The table lists mean nearest-neighbour distance, work function and surface energy for 8 films with (0001) faces. All values were calculated at the PBE level with VASP 6.6.1.

```
crystal      crystal structure    film  mean nearest-neighbour distance (Å)  work function (eV)  surface energy (J/m²)
Hf(0001)                   hcp  22.7 Å                                3.063                4.37                    1.7
Eu2O3(0001)              P-3m1  11.9 Å                                2.344                5.29                    0.6
Ag3As(0001)           P6_3/mmc   9.6 Å                                2.890                4.49                    0.6
NiRe3(0001)           P6_3/mmc   6.6 Å                                2.626                5.27                    2.9
Co(0001)                   hcp  14.1 Å                                2.444                4.95                    2.1
Te(0001)                P3_221  21.9 Å                                2.868                4.72                    0.4
Pd(0001)                   hcp  18.5 Å                                2.768                5.30                    1.2
In(0001)              P6_3/mmc   8.3 Å                                3.351                3.92                    0.3
```

The largest work function in the table belongs to Pd(0001), at 5.30 eV. The smallest belongs to In(0001), at 3.92 eV. In this table, the mean nearest-neighbour distance tends to drop as the work function rises. Compare Pd(0001) (work function 5.30 eV, mean nearest-neighbour distance 2.768 Å) with Co(0001) (work function 4.95 eV, mean nearest-neighbour distance 2.444 Å). Here the crystal with the larger work function has the larger mean nearest-neighbour distance.